**Comparing elastic constant C11 and basal-plane thermal expansion coefficient at 300 K across crystals of two elements**

I calculated the elastic constant C11 and basal-plane thermal expansion coefficient at 300 K of 11 crystals of two elements with PET-OMAD-S. The program used was UPET. The results are collected in the table.

| crystal | C11 (GPa) | basal-plane thermal expansion coefficient at 300 K (×10⁻⁶/K) |
|---|---|---|
| Al4C3 (R-3m) | 310.3 | 5.57 |
| CrSi2 (P6_422) | 402.4 | 9.01 |
| HfO2 (P4_2/nmc) | 371.7 | 9.32 |
| BaSi2 (CdI2 type) | 106.2 | 11.22 |
| YC2 (I4/mmm) | 187.6 | 12.17 |
| TiAl (I4_1/amd) | 140.4 | 12.20 |
| NbGa3 (I4/mmm) | 205.3 | 15.05 |
| CdS (NiAs type) | 103.9 | 15.42 |
| SiO2 (I-42d) | 80.5 | 18.59 |
| AlCl3 (R-3c) | 74.2 | 21.25 |
| Al3Ni (P-6m2) | 151.2 | 28.05 |

In most cases, a higher elastic constant C11 goes with a smaller basal-plane thermal expansion coefficient at 300 K. The trend does not hold for NbGa3 and BaSi2. NbGa3 has an elastic constant C11 of 205.3 GPa, while BaSi2 has 106.2 GPa. However, NbGa3 has a basal-plane thermal expansion coefficient at 300 K of 15.05 ×10⁻⁶/K, which is larger than the 11.22 ×10⁻⁶/K of BaSi2. Likewise, Al3Ni and CdS go against the tendency. The elastic constant C11 is higher for Al3Ni (151.2 GPa) than for CdS (103.9 GPa). The basal-plane thermal expansion coefficient at 300 K of Al3Ni (28.05 ×10⁻⁶/K) is nevertheless larger than that of CdS (15.42 ×10⁻⁶/K).